### Results for elemental crystals: density, volume per atom and Young's modulus

All values below come from PET-OMAD-S calculations in UPET 0.3.1 and give the density, volume per atom and Young's modulus of 16 elemental crystals.

```
crystal  structure  density (g/cm³)  volume per atom (Å³)  Young's modulus (GPa)
Hf             hcp            13.65                  21.7                 117.10
Rh             hcp            12.68                  13.5                 348.67
Ru             hcp            12.61                  13.3                 480.86
Pd             hcp            12.10                  14.6                  97.03
Bi             bcc            11.61                  29.9                  23.46
Lu             hcp            10.74                  27.0                  68.44
Cu            R-3m             9.31                  11.3                 142.39
Sn          P6/mmm             7.37                  26.7                  71.44
Te           Pm-3m             6.81                  31.1                  17.91
Ge             R-3             5.92                  20.4                  91.20
Ti          P6/mmm             4.83                  16.5                 132.57
C          diamond             3.55                   5.6                1031.27
Sr            C2/m             2.79                  52.1                  15.85
Be             bcc             1.92                   7.8                 130.01
Ca             fcc             1.64                  40.5                  21.58
Na             bcc             1.05                  36.2                   5.93
```

Crystals with a larger volume per atom tend to have a lower Young's modulus. Exceptions exist, among them Rh and Be. The volume per atom of Rh is larger (13.5 Å³ versus 7.8 Å³), while its Young's modulus is higher (348.67 GPa versus 130.01 GPa). The Young's modulus is highest for C, at 1031.27 GPa, and lowest for Na, at 5.93 GPa.